## Data on crystals of two elements: minimum direct gaps

This table collects calculated minimum direct gaps for 13 crystals of two elements, obtained with r2SCAN as implemented in VASP. With PBEsol, the crystal structures had been relaxed prior to the calculations reported here. From the formula alone follows the mean atomic mass, so this column is not a calculated result.

<table>
<tr><th>crystal</th><th>structure</th><th>minimum direct gap (eV)</th><th>mean atomic mass (u)</th></tr>
<tr><td>SnF2</td><td>P2_12_12_1</td><td>4.135</td><td>52.24</td></tr>
<tr><td>CO2</td><td>Ima2</td><td>7.874</td><td>14.67</td></tr>
<tr><td>GeO2</td><td>Ima2</td><td>4.441</td><td>34.88</td></tr>
<tr><td>CdSe2</td><td>Pa-3</td><td>1.253</td><td>90.12</td></tr>
<tr><td>MgBr2</td><td>P6_3/mmc</td><td>3.410</td><td>61.37</td></tr>
<tr><td>Os2Si3</td><td>Pbcn</td><td>1.004</td><td>92.94</td></tr>
<tr><td>Si7Sn9</td><td>Cmm2</td><td>0.359</td><td>79.06</td></tr>
<tr><td>GeTe</td><td>R3m</td><td>0.473</td><td>100.11</td></tr>
<tr><td>SrF2</td><td>fluorite</td><td>7.783</td><td>41.87</td></tr>
<tr><td>InS</td><td>Pnnm</td><td>1.994</td><td>73.44</td></tr>
<tr><td>CdO</td><td>wurtzite</td><td>0.151</td><td>64.20</td></tr>
<tr><td>Si2Sn</td><td>Cm</td><td>0.770</td><td>58.29</td></tr>
<tr><td>SnF2</td><td>rutile</td><td>2.928</td><td>52.24</td></tr>
</table>

For minimum direct gap, the extremes are CO2 with 7.874 eV and CdO with 0.151 eV. There is a tendency for the mean atomic mass to be lower where the minimum direct gap is larger. One case against the tendency: Os2Si3, with a larger minimum direct gap than CdO (1.004 eV against 0.151 eV), has a mean atomic mass of 92.94 u, which is higher than the 64.20 u of CdO. Likewise, the pair of InS and Si2Sn does not follow the pattern, since InS has the larger minimum direct gap (1.994 eV against 0.770 eV) while its mean atomic mass (73.44 u) is higher than that of Si2Sn (58.29 u). Split by whether they contain fluorine, the crystals give mean values of minimum direct gap of 4.949 eV for the 3 that do and 2.173 eV for those that do not.